### Band gaps of crystals that contain oxygen

For 14 crystals that contain oxygen, the table gives the band gaps as calculated with PW91 in GPAW. Before these calculations, the structures were relaxed with PBE. The mean atomic mass comes from the formula alone, not from the calculations.

| crystal | structure | band gap (eV) | mean atomic mass (u) |
|---|---|---|---|
| Cr2TeO6 | P4_2/mnm | 0.0 | 36.40 |
| BaYCuAgO5 | P4mm | 0.0 | 53.07 |
| ZnCuPb2O6 | R3 | 0.0 | 63.93 |
| Li2CuW2O8 | P-1 | 0.5 | 44.08 |
| WSnO5 | Pm | 0.5 | 54.65 |
| WO3 | P4/ncc | 0.8 | 57.96 |
| KLaSn2O6 | P4/mmm | 1.2 | 51.14 |
| Ti2SnPb3O9 | P-3m1 | 2.3 | 65.34 |
| SnSiO4 | P-6m2 | 2.6 | 35.13 |
| RbHO | Cmcm | 2.9 | 34.16 |
| LaLuO3 | P3m1 | 3.6 | 72.38 |
| BaCaHf2O6 | Pmm2 | 3.6 | 63.04 |
| CaZrO3 | I4/mcm | 3.7 | 35.86 |
| La2LuYO6 | P3m1 | 4.1 | 63.77 |

For these crystals, the mean atomic mass gives no clear indication of the band gap. The mean atomic mass is almost equal for ZnCuPb2O6 and La2LuYO6, at 63.93 u and 63.77 u. Their band gap differs clearly: 0.0 eV against 4.1 eV. Averaged over the 3 crystals that contain copper, the band gap is 0.2 eV. Averaged over the others, it is 2.3 eV.

PW91 tends to give band gaps below the measured ones.